### Computed shear modulus and density of crystals with the zinc-blende structure

The table lists shear modulus and density for 15 crystals with the zinc-blende structure. I calculated every value with PBE, running VASP.

```
crystal  shear modulus (GPa)  density (g/cm³)
SnC                    84.83              6.6
NbC                    68.20              6.2
TiC                    38.68              3.8
InP                    31.32              4.6
HfC                    30.68              9.9
MgS                    19.87              2.0
GaBi                   19.54              6.9
MgSe                   16.32              3.2
LuS                    13.83              6.5
HgSe                   13.71              7.5
MgTe                   12.51              3.7
AgI                     6.38              5.4
HgO                     5.24              9.6
LaAs                    3.96              4.5
PtSi                    3.13              9.3
```

As far as this table goes, knowing the shear modulus tells you little about the density. The series MgS 19.87 GPa, MgSe 16.32 GPa, MgTe 12.51 GPa replaces one element by the next one down its group, and each step lowers the shear modulus.